For 9 crystals of space group C2/m that contain tellurium, the table gives the Debye temperature, density and Poisson's ratio. These values come from calculations with MACE-MPA-0, carried out in MACE 0.3.16.

```
crystal    elastic Debye temperature (K)  density (g/cm³)  Poisson's ratio
Cs8TeSeS2                            124            3.649            0.309
Sb4Te3Se3                            146            5.754            0.262
Co3Bi2Te2                            152            8.809            0.299
CdPb4Te5                             153            7.725            0.309
MnCdTe2                              188            6.558            0.324
Bi4TeSeO4                            210            9.272            0.359
MnZnTe2                              221            6.433            0.293
In4TeSeO4                            253            6.206            0.340
Ge7TeSe6                             278            5.659            0.274
```

No crystal in the table exceeds Ge7TeSe6 in Debye temperature, which reaches 278 K there, and none falls below Cs8TeSeS2, at 124 K. In this set, the Poisson's ratio does not follow the Debye temperature in any recognisable way. Calculations of this kind do not show whether all of these crystals can be made, and some of them exist only on paper.